Listed here are 6 crystals of space group Cmmm together with their degree of spin polarisation near the Fermi level and net spin moment per atom, which were obtained from AM05 calculations in VASP. Prior to computing the properties, each structure was relaxed with PBEsol. Mean atomic masses were obtained from the formulas and are not outputs of the calculations.

```
crystal,degree of spin polarisation (%),mean atomic mass (u),net moment per atom (μB)
FeCo,67.22,57.39,2.163
Fe3Co4Pt,49.60,74.79,1.892
MnFePdPt,44.23,103.07,1.804
MnFe3,42.20,55.62,1.798
MnFeNiPt,1.20,91.14,1.669
TaMn3Zn4,17.85,75.91,0.986
```

In most cases, a higher degree of spin polarisation near the Fermi level goes together with a larger net spin moment per atom. This does not hold for TaMn3Zn4 compared with MnFeNiPt. With a higher degree of spin polarisation near the Fermi level, 17.85 % versus 1.20 %, TaMn3Zn4 nonetheless has a smaller net spin moment per atom, 0.986 μB versus 1.669 μB. Across the table, the net spin moment per atom ranges from 0.986 μB for TaMn3Zn4 to 2.163 μB for FeCo.